### Crystals of space group C2/m: mean nearest-neighbour distance and density

The following values of the mean nearest-neighbour distance and density refer to 12 crystals of space group C2/m and were obtained from PET-OMat-S calculations performed with UPET. The mean atomic mass in the table is not a result of the calculations but follows directly from the chemical formula.

| crystal | mean nearest-neighbour distance (Å) | mean atomic mass (u) | density (g/cm³) |
|---|---|---|---|
| InSn | 2.97 | 116.8 | 7.0 |
| NaAg4Br5 | 2.91 | 85.4 | 5.6 |
| Sc2S3 | 2.56 | 37.2 | 2.9 |
| LaAsP2 | 2.50 | 68.9 | 5.3 |
| Si2Pb | 2.46 | 87.8 | 5.5 |
| Ba2LaNbO6 | 2.21 | 60.2 | 6.0 |
| Sc3GaN4 | 2.21 | 32.6 | 4.8 |
| Ti6C5N | 2.16 | 30.1 | 5.0 |
| Li2GaInO4 | 2.07 | 32.8 | 5.3 |
| YAl2GaN4 | 2.07 | 33.6 | 5.4 |
| SrZrC4 | 1.69 | 37.8 | 4.4 |
| NaN3 | 1.52 | 16.3 | 1.8 |

At the upper end of the density values stands InSn, with 7.0 g/cm³. At the lower end stands NaN3, with 1.8 g/cm³. A tendency can be seen for the density to be higher in those crystals whose mean atomic mass is higher. The tendency does not hold for Sc2S3 and Ti6C5N. With a mean atomic mass of 37.2 u, Sc2S3 exceeds Ti6C5N (30.1 u) in this respect, but its density of 2.9 g/cm³ is lower than that of Ti6C5N, which is 5.0 g/cm³. Sc2S3 has heavier atoms than Ti6C5N and is nevertheless less dense. The explanation lies in the space they occupy, with a volume per atom of 21.4 Å³ compared with 10.1 Å³.